## Point defects in crystals that contain gallium: change in volume per atom and distance to the site's neighbours

The following table holds calculated values. It gives the change in volume per atom and distance to the site's neighbours for 9 point defects in crystals that contain gallium. The calculations used r2SCAN in the unnamed plane-wave code.

```
crystal	crystal structure	defect	change in volume (%)	mean distance to neighbours (Å)
GaIn4Sb5	R3m	20% Te	3.97	2.936
Ga4CdBi4S	Cm	Hg-doped, cell of 30 atoms	0.85	2.834
GaAs	zinc blende	12.5% Sb	6.37	2.706
GaInTe2	I4/mcm	Ge-doped, cell of 32 atoms	0.14	2.700
Ga7Sb4As3	Cm	3.57% Ge	0.62	2.582
Ga2AsP	P-4m2	12.5% Hg	2.57	2.521
Ga5InAs6	P3m1	Ge-doped, cell of 48 atoms	0.81	2.510
GaP	wurtzite	B-doped, cell of 36 atoms	-2.75	2.068
AlGaPN	R3m	25% Mg	-0.30	1.963
```

The table shows a tendency. The change in volume per atom mostly grows with the distance to the site's neighbours. Ge-doped GaInTe2 and Ga2AsP with 12.5% Hg go against this tendency. The distance to the site's neighbours of Ge-doped GaInTe2 is larger, at 2.700 Å against 2.521 Å. Yet its change in volume per atom is smaller, at 0.14 % against 2.57 %. The mean change in volume per atom is -0.16 % for the 3 crystals that contain phosphorus. It is 2.13 % for all other crystals.